Computed band gap, ionisation energy and electron affinity across films that contain lead

The table below lists the band gap, ionisation energy and electron affinity of 13 films that contain lead, all calculated with r2SCAN in the unnamed code. Structure relaxation was done in an earlier step, using PBEsol.

```
crystal           crystal structure                    film  band gap (eV)  ionisation energy (eV)  electron affinity (eV)
Na2PbO2(010)             P2_12_12_1                  10.1 Å            2.5                     4.1                    1.61
Sn2Pb3Te4Se(100)               I4mm                   6.7 Å            0.2                     4.3                    4.10
Pb2SeS(10-10)                  R-3m                   6.1 Å            0.2                     4.4                    4.15
Pb4TeSe2S(110)                 P4mm                  12.3 Å            1.0                     4.5                    3.49
PbSe(110)                 rock salt                  17.5 Å            0.9                     4.8                    3.85
Zn2CuPbO4(110)                    –  8 Å, Pb at the surface            0.4                     4.8                    4.42
SnPb4Se5(11-20)                R-3m                   4.3 Å            1.6                     4.8                    3.17
Pb5TeSeS3(11-20)                R3m                   8.6 Å            1.4                     4.8                    3.36
Ge3Pb(11-20)                   P3m1                   4.2 Å            0.5                     4.9                    4.32
Pb3TeSeS(11-20)                P3m1                   4.3 Å            1.8                     5.0                    3.15
SiGe2Pb(11-20)                 P3m1                   4.2 Å            0.5                     5.0                    4.52
ZrTiPb2O6(010)                 Amm2                  16.0 Å            2.9                     5.7                    2.81
WPbS4(001)                   I4_1/a                  11.6 Å            1.1                     6.3                    5.20
```

The band gap mostly runs against the electron affinity: when the electron affinity is larger, the band gap is usually smaller. One exception is WPbS4(001). Its electron affinity is larger than that of Sn2Pb3Te4Se(100) (5.20 eV against 4.10 eV), yet its band gap is larger (1.1 eV against 0.2 eV). The 3 crystals that contain oxygen have a mean band gap of 1.9 eV. The others average 0.9 eV.